**Calculated outward shift of the neighbours and maximum gap near the Fermi level of sulfur vacancies**

For 9 sulfur vacancies we calculated the outward shift of the neighbours and maximum gap near the Fermi level with PBE, running VASP 6.6.1, and the results are summarised below.

| crystal | crystal structure | defect | mean outward shift of neighbours (Å) | max. gap near the Fermi level (eV) |
|---|---|---|---|---|
| ZnHgS2 | R3m | S vacancy (next to 4 Zn), cell of 31 atoms | -0.02 | 0.624 |
| MgCd5Te3S3 | Pm | S vacancy (next to 4 Cd), cell of 23 atoms | -0.11 | 0.998 |
| ZnCd3SeS3 | P3m1 | S vacancy (site 3 of 3), cell of 31 atoms | -0.21 | 1.154 |
| Rb2S | antifluorite | S vacancy, cell of 23 atoms | 0.13 | 1.277 |
| Mg2SeS | R3m | S vacancy (site 1 of 2), cell of 31 atoms | -0.14 | 1.470 |
| Zn6SeS5 | Cm | S vacancy (site 4 of 5), cell of 23 atoms | -0.16 | 1.487 |
| Mg2Zn3CdS6 | P3m1 | S vacancy (site 2 of 6), cell of 35 atoms | -0.31 | 1.758 |
| Zn2SeS | P-4m2 | S vacancy, cell of 31 atoms | -0.04 | 1.773 |
| Li8SeS3 | Pm-3m | S vacancy, cell of 47 atoms | 0.02 | 1.802 |

The largest maximum gap near the Fermi level belongs to the S vacancy in Li8SeS3 (1.802 eV), the smallest maximum gap near the Fermi level to the S vacancy in ZnHgS2 (0.624 eV). We see no obvious link between outward shift of the neighbours and maximum gap near the Fermi level in this set.